**Table of maximum shift of a host atom and defect formation energy for point defects in crystals that contain antimony**

For 9 point defects in crystals that contain antimony, the table gives the maximum shift of a host atom and defect formation energy as calculated in Quantum ESPRESSO at the PBEsol level.

| crystal | crystal structure | defect | max. shift of a host atom (Å) | defect formation energy (eV) |
|---|---|---|---|---|
| Al3SbAsP | P3m1 | As vacancy, cell of 23 atoms | 0.52 | 3.7 |
| In5SbP4 | I-4 | Sb interstitial, cell of 31 atoms | 1.53 | 3.2 |
| Na2Mn2SbAs | P4mm | Mn vacancy, cell of 23 atoms | 0.16 | 1.0 |
| In4SbP3 | I-42m | P vacancy (site 2 of 2), cell of 31 atoms | 0.80 | 2.2 |
| Al8SbAs7 | Pm | Al-on-As antisite (site 6 of 7), cell of 32 atoms | 0.17 | 3.5 |
| Ge2Sb2Te5 | Cm | Ge vacancy (site 1 of 2), cell of 35 atoms | 0.44 | 0.8 |
| NbFeSb | half-Heusler | Fe vacancy, cell of 23 atoms | 0.09 | 3.0 |
| TiSb2 | I4/mcm | Sb vacancy, cell of 23 atoms | 0.13 | 1.8 |
| Ga5SbAs4 | R3m | Ga vacancy (site 3 of 5), cell of 29 atoms | 0.42 | 1.4 |

The defect formation energy is highest for the As vacancy in Al3SbAsP, at 3.7 eV, and lowest for the Ge vacancy in Ge2Sb2Te5, at 0.8 eV. The maximum shift of a host atom does not follow the defect formation energy in any clear way here. The 3 crystals that contain phosphorus have a mean defect formation energy of 3.0 eV, the others a mean of 1.9 eV. The defects are neutral. Their energies refer to atoms exchanged with the pure elements.